**Maximum gap near the Fermi level and maximum atomic spin moment of point defects in crystals that contain zinc**

Below are the maximum gap near the Fermi level and maximum atomic spin moment for 8 point defects in crystals that contain zinc. All values come from PBEsol calculations that I ran in SIESTA. Before these calculations, all structures had been relaxed with r2SCAN.

| crystal | crystal structure | defect | max. gap near the Fermi level (eV) | max. spin moment of an atom (μB) |
|---|---|---|---|---|
| MgZnAl2Ga2O8 | Imm2 | Mg-on-Ga antisite, cell of 28 atoms | 3.73 | 0.147 |
| Zn2SiO4 | I-42d | In-doped, cell of 28 atoms | 2.22 | 0.147 |
| Zn4SeS3 | P-43m | In-doped, cell of 32 atoms | 1.31 | 0.301 |
| ZnGeN2 | Pna2_1 | V-doped, cell of 32 atoms | 2.10 | 0.918 |
| ZnO | wurtzite | Pd-doped, cell of 36 atoms | 0.40 | 1.195 |
| Cu2ZnSnS4 | I-4 | W-doped, cell of 32 atoms | 0.21 | 1.334 |
| ZnS | wurtzite | Cr-doped, cell of 36 atoms | 1.18 | 3.740 |
| ZnSe | wurtzite | Mn-doped, cell of 36 atoms | 1.26 | 4.405 |

Crystals that contain oxygen (3 of them) average 0.496 μB in maximum atomic spin moment, while the remaining ones average 2.140 μB. Sorting the table by maximum gap near the Fermi level puts most crystals in roughly the reverse order by maximum atomic spin moment, so a larger maximum gap near the Fermi level usually means a smaller maximum atomic spin moment. An example against the trend: Mn-doped ZnSe has a larger maximum gap near the Fermi level than Pd-doped ZnO, 1.26 eV compared with 0.40 eV, and still a larger maximum atomic spin moment, 4.405 μB compared with 1.195 μB.